Listed below are 7 films that contain tellurium with their ionisation energy, electron affinity and band gap. All values were computed with PBEsol using SIESTA 5.4.2. Relaxation of the structures was done separately, with LDA, before the present calculations.

| crystal | crystal structure | film | ionisation energy (eV) | electron affinity (eV) | band gap (eV) |
|---|---|---|---|---|---|
| Sc2GeTe3Se(010) | Imm2 | 8.6 Å | 4.3 | 4.07 | 0.194 |
| Ge5Te4S(010) | Cm | 8.1 Å | 4.6 | 4.02 | 0.604 |
| CdPbTe2(11-20) | R-3m | 4.4 Å | 4.8 | 3.80 | 1.049 |
| CdHgTeSe(11-20) | P3m1 | 8.8 Å | 5.4 | 4.03 | 1.342 |
| GaAuTe2(11-20) | P3m1 | 4.4 Å | 5.2 | 3.74 | 1.476 |
| CdTe(110) | zinc blende | 11.4 Å | 5.2 | 3.67 | 1.534 |
| Zn5TeSe4(11-20) | R3m | 4.0 Å | 5.8 | 2.85 | 2.932 |

Crystals with a larger electron affinity tend to have a smaller band gap. CdHgTeSe(11-20) and Ge5Te4S(010) depart from this. CdHgTeSe(11-20) has the larger electron affinity (4.03 eV against 4.02 eV), yet its band gap is larger (1.342 eV against 0.604 eV). With almost equal electron affinities, 4.07 eV for Sc2GeTe3Se(010) and 4.03 eV for CdHgTeSe(11-20), the two crystals still differ markedly in band gap: 0.194 eV against 1.342 eV.